Table of crystals that contain tin with their elastic constant C44, elastic constant C33 and elastic constant C12

The following table collects calculated elastic constant C44, elastic constant C33 and elastic constant C12 for 6 crystals that contain tin. We obtain them with SevenNet-l3i5+D3(BJ) in SevenNet.

```
crystal,structure,C44 (GPa),C33 (GPa),C12 (GPa)
TiSnSe4,P3m1,6.70,26,37.41
SnSeS,P3m1,9.02,28,38.39
HfSnSe3S,P3m1,10.20,36,37.79
TiSnSe2S2,P3m1,8.17,42,39.36
TiSnS4,P-3m1,15.60,51,41.15
Ge5SnN8,R-3m,115.84,410,132.61
```

The elastic constant C33 ranges from 26 GPa for TiSnSe4 to 410 GPa for Ge5SnN8. The elastic constant C12 and the elastic constant C33 tend to rise together: a higher elastic constant C12 usually comes with a higher elastic constant C33. SnSeS runs against this tendency: its elastic constant C12 is higher than that of HfSnSe3S (38.39 GPa against 37.79 GPa), yet its elastic constant C33 is lower (28 GPa against 36 GPa).